Substitution energy and maximum gap near the Fermi level of point defects in crystals that contain zinc

Here we consider 13 point defects in crystals that contain zinc and report their substitution energy and maximum gap near the Fermi level, which were calculated at the r2SCAN level with VASP.

| crystal | crystal structure | defect | substitution energy (eV) | max. gap near the Fermi level (eV) |
|---|---|---|---|---|
| ZnCdSeS | R3m | B-doped, cell of 32 atoms | 3.64 | 1.1 |
| Zn2TeSe | R3m | Sb-doped, cell of 28 atoms | 3.42 | 0.9 |
| Zn3Al2SnO8 | Cm | Ga-doped, cell of 28 atoms | 3.02 | 2.2 |
| MgZn2Hg2Te5 | I-4m2 | Au-doped, cell of 50 atoms | 2.62 | 0.6 |
| Cu2ZnSnS4 | I-4 | Ge-doped, cell of 32 atoms | 2.56 | 0.3 |
| ZnCu2GeS4 | Pmn2_1 | As-doped, cell of 32 atoms | 1.52 | 0.7 |
| ZnCd3Te2S2 | Cmm2 | Ga-doped, cell of 32 atoms | 1.19 | 0.8 |
| ZnAg2I4 | Pmn2_1 | Fe-doped, cell of 28 atoms | 1.13 | 0.9 |
| SrZn2P2 | P-3m1 | Au-doped, cell of 30 atoms | 1.07 | 0.9 |
| Zn4CdTe4Se | Imm2 | Hg-doped, cell of 50 atoms | 0.87 | 1.4 |
| ZnSnP2 | I-42d | V-doped, cell of 32 atoms | 0.31 | 0.3 |
| Zn2BeCd3S6 | P3m1 | Al-doped, cell of 36 atoms | 0.17 | 1.7 |
| ZnHgSeS | Pmm2 | In-doped, cell of 32 atoms | -0.31 | 0.5 |

Within this table, the substitution energy and the maximum gap near the Fermi level show no clear relation to each other. The substitution energy ranges from -0.31 eV for In-doped ZnHgSeS to 3.64 eV for B-doped ZnCdSeS.